## Data for crystals that contain sulfur: minimum optical phonon frequency and band gap

For each of 10 crystals that contain sulfur, the table gives the minimum optical phonon frequency and band gap as calculated with PBEsol+D3(BJ) in SIESTA 5.4.2.

| crystal | structure | min. optical phonon at Γ (cm⁻¹) | band gap (eV) |
|---|---|---|---|
| Na2S | antifluorite | 214.48 | 2.658 |
| Al2SeS | R3m | 71.30 | 1.059 |
| Ga2SeS | R3m | 61.55 | 1.101 |
| In2SeS | R3m | 41.55 | 0.469 |
| GaCuTeS | R3m | 39.03 | 0.149 |
| GaHgSbS | R3m | 33.27 | 0.000 |
| Zn2TeS | P6_3mc | 30.52 | 0.342 |
| Zn5Te2S3 | I-4m2 | 29.68 | 1.261 |
| Hg2TeS | P6_3mc | 10.32 | 0.000 |
| CdAu2SnS4 | I-42m | -41.76 | 0.000 |

Down the group, the band gap does not change monotonically: Al2SeS 1.059 eV, Ga2SeS 1.101 eV, In2SeS 0.469 eV. A larger band gap mostly goes with a higher minimum optical phonon frequency in these crystals. An exception is Zn5Te2S3: its band gap is larger than that of In2SeS (1.261 eV against 0.469 eV), yet its minimum optical phonon frequency is lower (29.68 cm⁻¹ against 41.55 cm⁻¹).

Negative entries in the phonon frequency table are to be read as imaginary frequencies, and a structure that shows one is not stable in the given form.